We computed the maximum zone-centre phonon frequency without LO shift, bulk modulus, mean nearest-neighbour distance and shear modulus of 9 crystals of three elements at the PET-OMat-S level in UPET 0.3.1, and the table gathers the values.

| crystal | structure | max. phonon at Γ, no LO shift (cm⁻¹) | bulk modulus (GPa) | mean nearest-neighbour distance (Å) | shear modulus (GPa) |
|---|---|---|---|---|---|
| HfMoN2 | Imm2 | 575 | 282.0 | 2.2155 | 154.4 |
| Hf3Ti2N5 | Immm | 551 | 252.9 | 2.1868 | 142.7 |
| Zr4TiN5 | C2/m | 521 | 232.6 | 2.2349 | 130.4 |
| Fe3Co2Ni | Cmmm | 273 | 171.2 | 2.4562 | 56.5 |
| CuPd5Sn2 | Pmm2 | 198 | 144.3 | 2.7659 | 21.4 |
| Ni3PtGe4 | Pm | 266 | 131.6 | 2.3981 | 47.2 |
| Ti6PdPt | P4/mmm | 245 | 126.2 | 2.7535 | 25.3 |
| MgZnSn | half-Heusler | 177 | 41.1 | 2.7980 | 13.8 |
| GeSn2Pb | I2_12_12_1 | 191 | 35.4 | 2.7855 | 17.5 |

The shear modulus ranges from 13.8 GPa for MgZnSn to 154.4 GPa for HfMoN2. Here the order by maximum zone-centre phonon frequency without LO shift matches the order by shear modulus entry for entry. Of the crystals listed, 3 contain nitrogen. Their shear modulus averages 142.5 GPa, against 30.3 GPa for the remaining ones.